For 6 films that contain germanium, the table gives band gap, ionisation energy and electron affinity. The values come from WC calculations run in SIESTA. Geometries come from a prior relaxation with r2SCAN.

```
crystal	crystal structure	film	band gap (eV)	ionisation energy (eV)	electron affinity (eV)
Ge2Sb2Te5(010)	Cm	12.0 Å	0.5	4.6	4.013
GeSn4Te4Se(11-20)	R3m	6.5 Å	0.6	4.7	4.095
Ge2TeSe(010)	Cm	6.1 Å	0.9	5.1	4.232
Sc2Ge2Te4Se(010)	Cm	11.5 Å	1.1	4.9	3.809
Ge3Sn(11-20)	P3m1	4.2 Å, H-capped	2.7	5.3	2.608
ZrGeO4(001)	I4_1/a	10.5 Å	3.7	7.3	3.582
```

Crystals with a larger electron affinity mostly have a smaller band gap. Compare Ge2TeSe(010) with Ge2Sb2Te5(010). Ge2TeSe(010) has the larger electron affinity, 4.232 eV against 4.013 eV, and still its band gap of 0.9 eV is larger than the 0.5 eV of Ge2Sb2Te5(010).